**Calculated transverse speed of sound and elastic constant C44 for crystals of space group R3m**

The table lists transverse speed of sound and elastic constant C44 for 10 crystals of space group R3m. All values were calculated with PET-OMAD-S in UPET 0.3.1.

| crystal | transverse speed of sound (km/s) | C44 (GPa) |
|---|---|---|
| Ga4InN5 | 3.659 | 71.2 |
| ZrHfC | 2.038 | 13.0 |
| VWCN | 3.586 | 162.5 |
| Mg5Te3Se2 | 1.703 | 8.9 |
| Zn5Te3Se2 | 2.084 | 20.8 |
| Hg5Te4Se | 1.200 | 9.7 |
| TaNb2V2N5 | 3.603 | 158.1 |
| Ga2PN | 3.368 | 53.1 |
| GeTe | 2.079 | 41.3 |
| Si7GeC8 | 6.861 | 146.5 |

Elastic constant C44 ranges from 8.9 GPa for Mg5Te3Se2 to 162.5 GPa for VWCN. Elastic constant C44 and transverse speed of sound tend to rise together. Where the elastic constant C44 is higher, the transverse speed of sound is mostly higher. An example that breaks the trend is VWCN, whose elastic constant C44 of 162.5 GPa is higher than the 71.2 GPa of Ga4InN5, but whose transverse speed of sound of 3.586 km/s is lower than the 3.659 km/s of Ga4InN5. Mean elastic constant C44: 20.2 GPa for the 4 crystals that contain tellurium, 100.7 GPa for the rest.